Computed ionisation energy, electron affinity and minimum direct gap, films with (110) faces

Below are 9 films with (110) faces with their ionisation energy, electron affinity and minimum direct gap, all calculated with HSE06@PBE using GPAW. The geometries come from an earlier relaxation with another method, PBEsol.

```
crystal        crystal structure                     film  ionisation energy (eV)  electron affinity (eV)  minimum direct gap (eV)
SiSn(110)            zinc blende          6.4 Å, H-capped                     5.0                    2.96                    2.039
BN(110)              zinc blende                    7.7 Å                     7.5                    3.61                    4.634
Be3Te2Se(110)                  –  12 Å, Se at the surface                     5.6                    3.21                    2.790
Rb2IBr(110)               P4/mmm                   10.6 Å                     6.4                    1.39                    5.018
SrSe(110)              rock salt                   19.7 Å                     4.7                    1.99                    2.755
CsSrCl3(110)                Cmcm                    4.1 Å                     7.4                    1.97                    5.462
SiGe(110)            zinc blende          7.8 Å, H-capped                     4.9                    3.08                    1.852
BeSe(110)            zinc blende                   10.9 Å                     6.5                    3.25                    3.796
InN(110)                       –  11 Å, In at the surface                     5.9                    5.05                    0.921
```

As a tendency, the minimum direct gap is larger where the ionisation energy is higher. InN(110) breaks this tendency: its ionisation energy is higher than that of SrSe(110) (5.9 eV against 4.7 eV), yet its minimum direct gap is smaller (0.921 eV against 2.755 eV).